Calculations with OFR2 in VASP were carried out for 10 crystals with the half-Heusler structure, and the resulting band gap and mean nearest-neighbour distance are collected below.

| crystal | band gap (eV) | mean nearest-neighbour distance (Å) |
|---|---|---|
| InCuSn | 0.00 | 2.7326 |
| HfAlAu | 0.77 | 2.6880 |
| InNiSn | 0.00 | 2.6577 |
| NbCoGe | 1.22 | 2.4447 |
| LiInSn | 0.00 | 2.7871 |
| InAuPd | 0.00 | 2.7079 |
| TiAlAu | 0.80 | 2.6145 |
| ZrAlAu | 0.64 | 2.7090 |
| NbCoSi | 0.96 | 2.4158 |
| InAuSn | 0.00 | 2.8555 |

With one element moved down its group and the rest kept, the band gap varies without a consistent direction (TiAlAu 0.80 eV, ZrAlAu 0.64 eV, HfAlAu 0.77 eV). A larger band gap mostly goes with a smaller mean nearest-neighbour distance. One departure from this is found for ZrAlAu compared with InNiSn. The band gap is larger for ZrAlAu (0.64 eV against 0.00 eV), but the mean nearest-neighbour distance is larger (2.7090 Å against 2.6577 Å). Averaged over the 5 crystals that contain indium, the band gap is 0.00 eV. For the remaining crystals the average is 0.88 eV.